This table holds calculated values of the lattice parameter a, minimum direct gap and density for 6 crystals of space group R3m. The calculations were done in Quantum ESPRESSO at the optB88-vdW level.

```
crystal    a (Å)  minimum direct gap (eV)  density (g/cm³)
RbClO3      6.05                     4.93              3.3
RbBrO3      6.17                     3.54              4.0
RbIO3       6.35                     2.47              4.7
LiYTe2      4.76                     2.00              4.0
BiSbTeSe2   4.23                     0.42              6.7
SbAsTeSe2   4.06                     0.35              5.9
```

The largest minimum direct gap in the table belongs to RbClO3 (4.93 eV). The smallest minimum direct gap belongs to SbAsTeSe2 (0.35 eV). There is a general tendency for the density to be lower in crystals whose minimum direct gap is larger. Compare RbIO3 with LiYTe2. Although the minimum direct gap of RbIO3 (2.47 eV) is larger than that of LiYTe2 (2.00 eV), the density of RbIO3 (4.7 g/cm³) is higher than that of LiYTe2 (4.0 g/cm³). The series RbClO3 4.93 eV, RbBrO3 3.54 eV, RbIO3 2.47 eV changes only one element, taken from successive rows of one group. The minimum direct gap drops at every step.